For 9 crystals that contain silicon I have computed the volume per atom and formation energy with vdW-DF2, using SIESTA 5.4.2. The results are collected in the table below.

```
crystal	volume per atom (Å³)	formation energy (eV/atom)
Mg2Si (antifluorite)	22.280	-0.1660
Si3N4 (P6_3/m)	11.064	-1.1653
Zr2HfTiSi4 (Pm)	17.863	-0.5607
ScTaSi2O8 (I-4m2)	11.026	-3.2283
SnSiO4 (C222_1)	16.019	-1.9913
Si2GeO6 (C2)	13.217	-2.3305
Si2GeSnO8 (C2)	15.144	-2.0399
SiGeO4 (C222_1)	14.312	-2.0910
In2Si2O7 (C2/m)	13.019	-2.2814
```

Of the crystals in the table, Mg2Si has the largest volume per atom, 22.280 Å³, and ScTaSi2O8 the smallest, 11.026 Å³. On the whole, crystals with a higher formation energy also have a larger volume per atom, although the rule is not without exceptions. I note an exception in Si3N4 and SiGeO4. Although Si3N4 has a higher formation energy (−1.1653 eV/atom) than SiGeO4 (−2.0910 eV/atom), its volume per atom of 11.064 Å³ is smaller than the 14.312 Å³ found for SiGeO4. I have separated the 6 crystals that contain oxygen from the rest. Their mean volume per atom is 13.790 Å³, against 17.069 Å³ for the others.